**Computed volume per atom and elastic constant C44 of selected crystals of space group P-3m1**

For each of 10 crystals of space group P-3m1, the table lists the volume per atom and elastic constant C44. These are computed values, obtained with PBEsol as implemented in VASP.

```
crystal,volume per atom (Å³),C44 (GPa)
CaPb2Sb2,33.0,11.5
GaAu2BiO4,14.4,19.8
Hf2PC,14.8,67.5
Cd6SeS5,20.2,40.6
Ta2Mo,16.8,83.6
NiRu2,12.6,121.0
YSc2N3,12.2,147.8
Y2Se3,25.8,38.0
In3Pd2,19.6,43.7
In3Rh2,18.9,38.9
```

Of the crystals in the table, YSc2N3 has the highest elastic constant C44 (147.8 GPa) and CaPb2Sb2 the lowest (11.5 GPa). As a rule, the volume per atom is smaller where the elastic constant C44 is higher, though the rule is not strict. One exception is In3Pd2. Its elastic constant C44 is higher than that of GaAu2BiO4 (43.7 GPa against 19.8 GPa), and still its volume per atom, at 19.6 Å³, is larger than that of GaAu2BiO4, at 14.4 Å³.